All values in the table are calculated. They cover the density, lattice parameter c and heat capacity at 300 K of 15 crystals of the WC type and come from PET-OMAD-S runs in UPET.

| crystal | density (g/cm³) | c (Å) | isobaric heat capacity at 300 K (J/(K·mol of atoms)) |
|---|---|---|---|
| LiPt | 12.49 | 4.2036 | 21.91 |
| LiPd | 6.98 | 4.1417 | 22.30 |
| ZrTe | 7.76 | 3.8575 | 24.06 |
| ZrSe | 7.27 | 3.6051 | 23.63 |
| HfSe | 11.38 | 3.6027 | 23.86 |
| WSi | 12.08 | 3.5497 | 22.34 |
| HfS | 10.50 | 3.4086 | 22.48 |
| NbP | 6.62 | 3.3525 | 21.86 |
| VSe | 7.27 | 3.2299 | 23.04 |
| MoP | 7.49 | 3.2016 | 21.33 |
| WN | 16.25 | 2.8809 | 20.73 |
| TaN | 15.22 | 2.8694 | 19.35 |
| NbN | 8.32 | 2.8592 | 18.95 |
| WC | 15.76 | 2.8297 | 17.62 |
| VN | 6.47 | 2.6212 | 16.84 |

The heat capacity at 300 K ranges from 16.84 J/(K·mol of atoms) for VN to 24.06 J/(K·mol of atoms) for ZrTe. In most cases a crystal with a higher heat capacity at 300 K also has a larger lattice parameter c. One exception is HfSe, whose heat capacity at 300 K of 23.86 J/(K·mol of atoms) is higher than the 21.91 J/(K·mol of atoms) of LiPt, whilst its lattice parameter c, 3.6027 Å, is smaller than 4.2036 Å. Likewise, VSe has a higher heat capacity at 300 K than LiPd (23.04 J/(K·mol of atoms) and 22.30 J/(K·mol of atoms) respectively), although the lattice parameter c of VSe, 3.2299 Å, is smaller than that of LiPd, 4.1417 Å. LiPt and NbP are close in heat capacity at 300 K, 21.91 J/(K·mol of atoms) against 21.86 J/(K·mol of atoms), but not in lattice parameter c, 4.2036 Å against 3.3525 Å. Splitting the table, the 4 crystals that contain nitrogen give a mean heat capacity at 300 K of 18.97 J/(K·mol of atoms), the remainder 22.22 J/(K·mol of atoms).